## Band gap, ionisation energy and electron affinity of films that contain oxygen

This table lists 14 films that contain oxygen with their band gap, ionisation energy and electron affinity. All values were calculated with LDA in Quantum ESPRESSO 7.5. Before these calculations, the crystal structures had been relaxed with r2SCAN.

| crystal | crystal structure | film | band gap (eV) | ionisation energy (eV) | electron affinity (eV) |
|---|---|---|---|---|---|
| ScOF(010) | P2_1/c | 5.1 Å | 2.699 | 4.19 | 1.49 |
| LiScO2(001) | P4_12_12 | 9.9 Å | 3.432 | 5.35 | 1.92 |
| MgO(10-10) | wurtzite | 5.7 Å | 2.961 | 5.89 | 2.93 |
| LiHC2O2(010) | P-1 | 14.1 Å | 2.938 | 6.54 | 3.61 |
| Y2O3(0001) | P-3m1 | 11.6 Å | 4.060 | 6.68 | 2.62 |
| Al2Ge2O7(001) | C2/c | 4.6 Å | 3.291 | 6.84 | 3.54 |
| TaAlO4(001) | P2/c | 7.3 Å | 2.925 | 6.94 | 4.01 |
| SiO2(110) | C222_1 | 13.1 Å | 2.022 | 7.15 | 5.12 |
| TaNO(001) | P2_1/c | 10.3 Å | 1.805 | 7.25 | 5.45 |
| CaSO4(001) | Cmcm | 10.5 Å | 5.489 | 7.38 | 1.89 |
| LaVO4(110) | I4_1/amd | 10.5 Å | 2.841 | 7.41 | 4.57 |
| GeO2(001) | P4_12_12 | 10.8 Å | 2.123 | 8.26 | 6.14 |
| NaReO4(001) | I4_1/a | 11.5 Å | 3.470 | 8.34 | 4.87 |
| V2O5(100) | Pmmn | 5.3 Å | 2.458 | 8.58 | 6.12 |

- Of all entries, V2O5(100) has the highest ionisation energy (8.58 eV) and ScOF(010) the lowest (4.19 eV).
- As a tendency, ionisation energy and electron affinity rise together. Entries with a higher ionisation energy generally show a larger electron affinity.
- One exception is CaSO4(001): its ionisation energy is higher than that of LiHC2O2(010) (7.38 eV against 6.54 eV), yet its electron affinity is smaller, at 1.89 eV against 3.61 eV.
- CaSO4(001) and LaVO4(110) have nearly the same ionisation energy (7.38 eV and 7.41 eV) but clearly different electron affinity: 1.89 eV against 4.57 eV.